Crystals of the Cu3Au type that contain rhodium: Grüneisen parameter, elastic constant C44 and volume per atom

The table gives Grüneisen parameter, elastic constant C44 and volume per atom of 9 crystals of the Cu3Au type that contain rhodium. These are calculated values, obtained with PBEsol in VASP.

| crystal | Grüneisen parameter at 300 K | C44 (GPa) | volume per atom (Å³) |
|---|---|---|---|
| Al3Rh | 2.447 | 52.6 | 14.19 |
| VRh3 | 2.377 | 219.8 | 13.24 |
| PdRh3 | 2.322 | 162.3 | 13.75 |
| TaRh3 | 2.246 | 210.0 | 14.23 |
| NbRh3 | 2.243 | 202.7 | 14.20 |
| TiRh3 | 2.211 | 191.6 | 13.70 |
| ZrRh3 | 2.169 | 162.7 | 14.88 |
| HfRh3 | 2.166 | 170.8 | 14.70 |
| ScRh3 | 2.145 | 136.8 | 14.52 |

ZrRh3 has the largest volume per atom in the table, at 14.88 Å³. VRh3 has the smallest, at 13.24 Å³. Sorting by volume per atom roughly reverses the order by Grüneisen parameter. A larger volume per atom mostly means a smaller Grüneisen parameter. The trend fails for Al3Rh and TiRh3. Of the two, Al3Rh has the larger volume per atom, at 14.19 Å³ against 13.70 Å³. Yet its Grüneisen parameter of 2.447 is larger than the 2.211 of TiRh3. The same kind of exception occurs for ZrRh3 and ScRh3. ZrRh3 has the larger volume per atom, 14.88 Å³ compared with 14.52 Å³. Its Grüneisen parameter, however, is larger, 2.169 compared with 2.145.